**Table of outward shift of the neighbours, maximum gap near the Fermi level and maximum shift of a host atom for point defects in crystals that contain aluminium**

The table lists the outward shift of the neighbours, maximum gap near the Fermi level and maximum shift of a host atom of 9 point defects in crystals that contain aluminium, all calculated with PBEsol in GPAW.

| crystal | crystal structure | defect | mean outward shift of neighbours (Å) | max. gap near the Fermi level (eV) | max. shift of a host atom (Å) |
|---|---|---|---|---|---|
| Al2Se3 | Cc | Se vacancy (site 1 of 3), cell of 29 atoms | −0.395 | 1.8 | 0.51 |
| AlF3 | Cmcm | Al vacancy (site 2 of 2), cell of 23 atoms | −0.026 | 6.7 | 0.40 |
| AlPbS2F | P4/mmm | Pb vacancy, cell of 29 atoms | −0.005 | 0.9 | 0.32 |
| LiAlH4 | I4_1/a | Al-on-Li antisite, cell of 60 atoms | 0.030 | 2.2 | 0.18 |
| AlIn3P4 | P-43m | Al-on-In antisite, cell of 32 atoms | −0.136 | 1.2 | 0.14 |
| AlGa3Sb3As | R3m | Sb-on-As antisite, cell of 32 atoms | 0.116 | 0.2 | 0.13 |
| Sc3Al2N5 | C2/m | N vacancy (site 1 of 3), cell of 29 atoms | 0.074 | 0.4 | 0.12 |
| ScAlInN3 | P3m1 | Sc-on-Al antisite, −1.5% biaxial strain in the (0001) plane, cell of 24 atoms | 0.069 | 1.3 | 0.09 |
| AlP | zinc blende | P-on-Al antisite, cell of 32 atoms | 0.022 | 0.9 | 0.02 |

The outward shift of the neighbours and the maximum shift of a host atom broadly run against each other: crystals whose outward shift of the neighbours is larger mostly have a smaller maximum shift of a host atom. A departure from this is found for the Sb-on-As antisite in AlGa3Sb3As and the P-on-Al antisite in AlP. Although the outward shift of the neighbours of the Sb-on-As antisite in AlGa3Sb3As is larger (0.116 Å versus 0.022 Å), its maximum shift of a host atom is larger (0.13 Å versus 0.02 Å). The same holds for the Pb vacancy in AlPbS2F relative to the Al-on-In antisite in AlIn3P4. Its outward shift of the neighbours is larger (−0.005 Å against −0.136 Å), while its maximum shift of a host atom is larger (0.32 Å against 0.14 Å). Of the crystals in the table, the Sb-on-As antisite in AlGa3Sb3As has the largest outward shift of the neighbours, at 0.116 Å, and the Se vacancy in Al2Se3 the smallest, at −0.395 Å.